For 11 crystals that contain rubidium, the table gives the volume per atom, density and band gap as calculated with PBE+D3(BJ) in VASP 6.6.1.

| crystal | volume per atom (Å³) | density (g/cm³) | band gap (eV) |
|---|---|---|---|
| RbAu (CsCl type) | 33.7 | 6.97 | 0.2 |
| RbAlPBr (Cc) | 31.0 | 3.00 | 2.1 |
| Rb5PF2 (P4/mmm) | 34.6 | 2.98 | 0.0 |
| Rb2Na2Br2O (I4/mmm) | 31.4 | 2.96 | 1.0 |
| RbKSeBr3Cl3 (R3m) | 29.8 | 3.40 | 1.9 |
| CsRbInAuCl6 (F-43m) | 28.6 | 4.31 | 0.0 |
| Rb2CdCl4 (I4/mmm) | 31.5 | 3.20 | 3.2 |
| Rb2CdI2Cl2 (I4/mmm) | 35.9 | 4.01 | 2.3 |
| Rb2CdICl3 (Immm) | 36.0 | 3.40 | 2.4 |
| Rb3KSe2Br6Cl6 (R3m) | 30.1 | 3.51 | 2.0 |
| Rb5PH2 (P4/mmm) | 36.6 | 2.61 | 0.4 |

With 31.4 Å³ and 31.5 Å³, Rb2Na2Br2O and Rb2CdCl4 are close in volume per atom, while their band gap is clearly apart (1.0 eV and 3.2 eV). The volume per atom says little about the band gap in this set of crystals. Mean band gap: 2.6 eV for the 3 crystals that contain cadmium, 0.9 eV for the others.